## Computed change in volume per atom and maximum gap near the Fermi level for tin-doped crystals

The table below lists the change in volume per atom and maximum gap near the Fermi level of 14 tin-doped crystals, all calculated with PBEsol in the unnamed plane-wave code.

```
crystal     crystal structure                                                                defect  change in volume (%)  max. gap near the Fermi level (eV)
AlGa2As3                 Imm2  Sn-doped, +0.75% biaxial strain in the (001) plane, cell of 30 atoms                   1.3                               0.596
MgPb5Se4S2               C2/m                                            Sn-doped, cell of 48 atoms                  -0.2                               0.466
Ag2GeS3                Cmc2_1                                            Sn-doped, cell of 36 atoms                   1.5                               0.315
Ca2Nb2O7                Fd-3m                                            Sn-doped, cell of 44 atoms                   0.2                               2.615
ScZnInO4                  R3m                                            Sn-doped, cell of 28 atoms                   1.0                               1.509
AlAgO2                   R-3m                                            Sn-doped, cell of 28 atoms                   5.4                               1.035
B3Sb2P                   P3m1    Sn-doped, +1% biaxial strain in the (0001) plane, cell of 24 atoms                   0.5                               0.287
CdTe                 wurtzite                                            Sn-doped, cell of 36 atoms                   1.6                               0.359
Li2TaNbO6                  R3                                            Sn-doped, cell of 40 atoms                   0.7                               3.454
SiO2                   P3_221                                            Sn-doped, cell of 27 atoms                   3.9                               4.093
LaGaO3                   R-3c                                            Sn-doped, cell of 40 atoms                   3.4                               3.187
AlAgTe2                 I-42d                                            Sn-doped, cell of 32 atoms                  -0.9                               0.459
BaTiO3                   Amm2                                            Sn-doped, cell of 40 atoms                   1.3                               2.367
Ga2InP3                 I-4m2                                            Sn-doped, cell of 30 atoms                   0.9                               1.053
```

Comparing the change in volume per atom with the maximum gap near the Fermi level, no clear trend emerges across these crystals. Averaged over the 7 crystals that contain oxygen, the maximum gap near the Fermi level is 2.609 eV. For the remaining crystals it is 0.505 eV. Looking at the maximum gap near the Fermi level, the largest value belongs to Sn-doped SiO2 (4.093 eV) and the smallest to Sn-doped B3Sb2P (0.287 eV).